Below are 11 crystals of space group P-62m with their elastic constant C44, shear modulus, Debye temperature and longitudinal speed of sound. The values come from calculations with PET-OMat-S, run in UPET 0.3.1.

| crystal | C44 (GPa) | shear modulus (GPa) | elastic Debye temperature (K) | longitudinal speed of sound (km/s) |
|---|---|---|---|---|
| NbMnB | 195.25 | 173.10 | 692.6 | 7.90 |
| NbMoSi | 128.61 | 112.11 | 506.1 | 6.82 |
| MnFeP | 113.41 | 100.12 | 560.4 | 6.73 |
| Ti3Ta3SiGe2 | 106.28 | 88.84 | 394.8 | 5.42 |
| Ni6Si2C | 132.46 | 83.98 | 511.1 | 6.57 |
| Ta6NiGe2 | 92.06 | 81.69 | 312.2 | 4.61 |
| Sc3Al3Ga2Pt | 87.92 | 69.26 | 439.7 | 5.79 |
| Fe6SiGe2 | 59.15 | 50.46 | 372.7 | 5.25 |
| MnPdSi | 76.56 | 49.07 | 353.3 | 5.17 |
| ThCoSn | 60.20 | 48.32 | 255.7 | 4.02 |
| CuPdP | 6.44 | 14.82 | 191.6 | 4.48 |

The longitudinal speed of sound ranges from 4.02 km/s for ThCoSn to 7.90 km/s for NbMnB. A higher longitudinal speed of sound goes with a higher Debye temperature in most cases here. An exception is NbMoSi. It has a higher longitudinal speed of sound than MnFeP (6.82 km/s and 6.73 km/s), yet a lower Debye temperature (506.1 K and 560.4 K). Averaged over the 3 crystals that contain manganese, the longitudinal speed of sound is 6.60 km/s. For the others it is 5.37 km/s.